Calculated gap between filled and empty levels and maximum atomic spin moment for point defects in crystals that contain titanium

Below are gap between filled and empty levels and maximum atomic spin moment of 6 point defects in crystals that contain titanium. All values were calculated in SIESTA with PBE. Geometries come from a prior relaxation with r2SCAN.

\begin{tabular}{lrrrr}
\hline
crystal & crystal structure & defect & gap between filled and empty levels (eV) & max. spin moment of an atom (μB) \\
\hline
Sc2Ti2O7 & C2/m & 16.7\% Mg & 0.00 & 0.147 \\
HfTiO4 & I4\_1md & Nb-doped, cell of 36 atoms & 0.00 & 0.233 \\
ZrTi3O8 & Pm & Ti interstitial, cell of 25 atoms & 0.04 & 1.123 \\
Zr2HfTiO8 & I-42m & N-doped, cell of 24 atoms & 0.38 & 0.549 \\
TiO2 & P4\_2/mnm & N-doped, cell of 24 atoms & 0.65 & 0.643 \\
SrTiO3 & cubic perovskite & O interstitial, cell of 41 atoms & 1.35 & 1.149 \\
\hline
\end{tabular}

At 1.149 μB, the maximum atomic spin moment of the O interstitial in SrTiO3 is the largest maximum atomic spin moment in the table. At 0.147 μB, that of Sc2Ti2O7 with 16.7% Mg is the smallest maximum atomic spin moment. On the whole, the maximum atomic spin moment is larger where the gap between filled and empty levels is larger. Compared with the Ti interstitial in ZrTi3O8, N-doped Zr2HfTiO8 has the larger gap between filled and empty levels (0.38 eV against 0.04 eV), yet its maximum atomic spin moment of 0.549 μB is smaller than the 1.123 μB of the Ti interstitial in ZrTi3O8.